For each of 13 crystals that contain lead, the linear thermal expansion coefficient at 300 K and Debye temperature were calculated with PBEsol using VASP 6.6.1 and are given in the table below.

```json
[
  {"crystal": "PbTiO3 (P4mm)", "linear thermal expansion at 300 K (×10⁻⁶/K)": 0.3, "elastic Debye temperature (K)": 344},
  {"crystal": "Si3Pb (Fmm2)", "linear thermal expansion at 300 K (×10⁻⁶/K)": 2.8, "elastic Debye temperature (K)": 279},
  {"crystal": "Ge3PbO8 (Immm)", "linear thermal expansion at 300 K (×10⁻⁶/K)": 8.7, "elastic Debye temperature (K)": 510},
  {"crystal": "Ca3PbO (Pm-3m)", "linear thermal expansion at 300 K (×10⁻⁶/K)": 15.5, "elastic Debye temperature (K)": 354},
  {"crystal": "Mg8Ge3Pb (Pm-3m)", "linear thermal expansion at 300 K (×10⁻⁶/K)": 16.2, "elastic Debye temperature (K)": 364},
  {"crystal": "CaPb3Se4 (Pm-3m)", "linear thermal expansion at 300 K (×10⁻⁶/K)": 17.4, "elastic Debye temperature (K)": 220},
  {"crystal": "CdPb3Te4 (R-3m)", "linear thermal expansion at 300 K (×10⁻⁶/K)": 19.1, "elastic Debye temperature (K)": 162},
  {"crystal": "SnPbSe2 (R-3m)", "linear thermal expansion at 300 K (×10⁻⁶/K)": 19.1, "elastic Debye temperature (K)": 228},
  {"crystal": "YPb3S4 (Pm-3m)", "linear thermal expansion at 300 K (×10⁻⁶/K)": 19.5, "elastic Debye temperature (K)": 201},
  {"crystal": "YZnPb (half-Heusler)", "linear thermal expansion at 300 K (×10⁻⁶/K)": 19.7, "elastic Debye temperature (K)": 164},
  {"crystal": "YPb3 (Cu3Au type)", "linear thermal expansion at 300 K (×10⁻⁶/K)": 19.7, "elastic Debye temperature (K)": 122},
  {"crystal": "Cd3PbF8 (Pm-3m)", "linear thermal expansion at 300 K (×10⁻⁶/K)": 20.2, "elastic Debye temperature (K)": 274},
  {"crystal": "CaPbTe2 (P4/mmm)", "linear thermal expansion at 300 K (×10⁻⁶/K)": 21.3, "elastic Debye temperature (K)": 199}
]
```

Most crystals with a higher Debye temperature show a smaller linear thermal expansion coefficient at 300 K. One exception is Cd3PbF8 against CdPb3Te4: Cd3PbF8 has the higher Debye temperature (274 K against 162 K), yet its linear thermal expansion coefficient at 300 K is larger (20.2 ×10⁻⁶/K against 19.1 ×10⁻⁶/K). With a Debye temperature of 279 K for Si3Pb and 274 K for Cd3PbF8, the two are almost equal in Debye temperature. Their linear thermal expansion coefficient at 300 K, at 2.8 ×10⁻⁶/K and 20.2 ×10⁻⁶/K, is not.